## Table of volume per atom and formation energy for crystals that contain chromium

These are my PBE results from VASP for 8 crystals that contain chromium, listing the volume per atom and formation energy of each.

| crystal | structure | volume per atom (Å³) | formation energy (eV/atom) |
|---|---|---|---|
| YCr2Fe10 | Immm | 12.6 | 0.00 |
| LaCr12C6 | R-3m | 10.5 | -0.02 |
| CrGa4 | Im-3m | 18.2 | -0.15 |
| ZnCr2S4 | spinel | 18.0 | -0.76 |
| HfCr8B12 | Immm | 8.4 | -0.48 |
| CrWB8 | C2/m | 8.1 | -0.19 |
| HoCrP2 | P4/nmm | 16.7 | -0.91 |
| Hf3Cr3B | Fd-3m | 15.7 | -0.07 |

I get the largest volume per atom for CrGa4, 18.2 Å³, and the smallest volume per atom for CrWB8, 8.1 Å³. I can't see any clear relation between the formation energy and the volume per atom in this table. The mean volume per atom is 10.7 Å³ among the 3 crystals that contain boron, against 15.2 Å³ among those that don't.